The table below lists the calculated lattice parameter b and lattice parameter c of 9 crystals of space group Cmmm that contain carbon. All values were obtained with r2SCAN+SOC in the unnamed plane-wave code.

```
crystal   b (Å)   c (Å)
Mo4C3    8.5612  3.0175
Ti4C3    8.6002  3.0613
V4C3     8.2389  2.9114
Hf4CN3   9.1017  3.2182
Zr4CN3   9.2356  3.2651
W4C3     8.6454  3.0041
Zr3VC4   9.1320  3.2464
Ti4CN3   8.5203  3.0050
Zr3NbC4  9.2898  3.2851
```

Crystals with a larger lattice parameter b tend to have a larger lattice parameter c as well. The trend does not hold for W4C3 and Mo4C3. Although the lattice parameter b of W4C3, 8.6454 Å, is larger than that of Mo4C3, 8.5612 Å, its lattice parameter c is smaller, at 3.0041 Å against 3.0175 Å.